**Calculated density and band gap, crystals of space group P3m1 that contain arsenic**

This entry records the density and band gap of 14 crystals of space group P3m1 that contain arsenic. The values came from r2SCAN+rVV10 calculations run in VASP. The column for mean atomic mass came from the chemical formula alone, not from any calculation.

```
crystal     density (g/cm³)  band gap (eV)  mean atomic mass (u)
Al3AsP2                 2.9            1.6                    36
Al3SbAs2                3.9            1.0                    59
GaB5AsN5                3.9            0.0                    22
Al2GaSbAs2              4.4            0.3                    66
Ga3AsP2                 4.6            1.6                    58
Ga3InAsP3               4.6            1.1                    61
AlGa2As3                4.8            1.3                    65
In3AsP2                 5.1            0.6                    80
Ga3SbAsP                5.1            0.0                    73
SnAsBr                  5.3            0.5                    91
Ga3InSb3As              5.6            0.0                    96
AsTeI                   5.7            1.2                   110
B2SbAs                  5.7            0.7                    55
Ag2PbAsI                7.6            0.7                   125
```

The highest density in the table was found for Ag2PbAsI, at 7.6 g/cm³. The lowest density was that of Al3AsP2, at 2.9 g/cm³. Crystals with a higher density mostly had a higher mean atomic mass as well. B2SbAs and Al2GaSbAs2 were one exception. Although B2SbAs had the higher density (5.7 g/cm³, against 4.4 g/cm³ for Al2GaSbAs2), its mean atomic mass of 55 u was lower than the 66 u of Al2GaSbAs2. Al2GaSbAs2 had heavier atoms than B2SbAs and was still less dense. This followed entirely from the larger volume per atom, 24.8 Å³ compared with 15.8 Å³, since density is mean atomic mass over volume per atom. Series: Al3AsP2 2.9 g/cm³, Ga3AsP2 4.6 g/cm³, In3AsP2 5.1 g/cm³. Down the group, the density rose at each step. Mean density: 4.0 g/cm³ for the 4 crystals that contain aluminium, 5.3 g/cm³ for the others.